The table lists the defect formation energy, maximum shift of a host atom and outward shift of the neighbours of 9 magnesium vacancies. We calculate all values with PBE in VASP.

| crystal | crystal structure | defect | defect formation energy (eV) | max. shift of a host atom (Å) | mean outward shift of neighbours (Å) |
|---|---|---|---|---|---|
| Mg4NbAlO8 | I-4 | Mg vacancy, cell of 27 atoms | 7.91 | 0.6 | 0.274 |
| Mg2ZnO3 | Immm | Mg vacancy, cell of 29 atoms | 7.15 | 0.2 | 0.160 |
| MgHgS2 | R3m | Mg vacancy, cell of 27 atoms | 5.39 | 0.2 | 0.002 |
| SrMg2N2 | P-3m1 | Mg vacancy, cell of 29 atoms | 3.80 | 0.3 | 0.215 |
| MgZnTe2 | Pmn2_1 | Mg vacancy, cell of 31 atoms | 3.56 | 0.3 | -0.210 |
| Mg4P2Se | P4/mmm | Mg vacancy (next to 2 P and 2 Se), cell of 27 atoms | 1.97 | 0.2 | 0.114 |
| MgAg2 | C2/m | Mg vacancy, cell of 35 atoms | 0.77 | 0.1 | -0.035 |
| Mg5Au | R32 | Mg vacancy (next to 2 Au and 10 Mg), cell of 23 atoms | 0.69 | 0.2 | -0.051 |
| Mg2In3Ag3 | P-6m2 | Mg vacancy (site 1 of 2), cell of 23 atoms | 0.13 | 0.3 | -0.027 |

A higher defect formation energy mostly goes with a larger outward shift of the neighbours in this set. The trend does not hold for the Mg vacancy in MgZnTe2 and the Mg vacancy in Mg2In3Ag3. Although the defect formation energy of the Mg vacancy in MgZnTe2 is higher (3.56 eV against 0.13 eV), its outward shift of the neighbours is smaller (-0.210 Å against -0.027 Å). The Mg vacancy in Mg4NbAlO8 has the largest outward shift of the neighbours in the table (0.274 Å), and the Mg vacancy in MgZnTe2 has the smallest outward shift of the neighbours (-0.210 Å).

The defects carry no charge, and we compute their energies with the pure elements as the reservoir for exchanged atoms.